**Values of density of states near the Fermi level and mean nearest-neighbour distance for films with (001) faces**

For 10 films with (001) faces, the table gives the density of states near the Fermi level and mean nearest-neighbour distance, all calculated in VASP 6.6.1 at the LDA level.

| crystal | crystal structure | film | DOS within 0.2 eV of the Fermi level (states/eV per atom) | mean nearest-neighbour distance (Å) |
|---|---|---|---|---|
| Ti2NbN3(001) | I4/mmm | 6.4 Å | 0.370 | 2.072 |
| HfN(001) | rock salt | 4.5 Å | 0.474 | 2.181 |
| GdN(001) | rock salt | 4.9 Å | 0.028 | 2.226 |
| NiSi(001) | Pnma | 8.2 Å | 0.426 | 2.238 |
| MnSi(001) | P2_13 | 6.7 Å | 0.793 | 2.303 |
| Fe(001) | bcc | 13.8 Å | 1.299 | 2.357 |
| MnNi2Cu(001) | – | 8 Å, Mn at the surface | 1.129 | 2.378 |
| AlRu(001) | P2_13 | 7.1 Å | 0.898 | 2.462 |
| Ni3Sn4(001) | C2/m | 9.9 Å | 0.549 | 2.511 |
| Zr2Au(001) | I4/mmm | 22.8 Å | 0.892 | 2.920 |

The mean nearest-neighbour distance ranges from 2.072 Å for Ti2NbN3(001) up to 2.920 Å for Zr2Au(001). Crystals with a higher density of states near the Fermi level tend to have a larger mean nearest-neighbour distance as well. Not every pair fits. The density of states near the Fermi level of Fe(001) is higher than that of Ni3Sn4(001) (1.299 states/eV per atom against 0.549 states/eV per atom), and still the mean nearest-neighbour distance of Fe(001) is smaller (2.357 Å against 2.511 Å).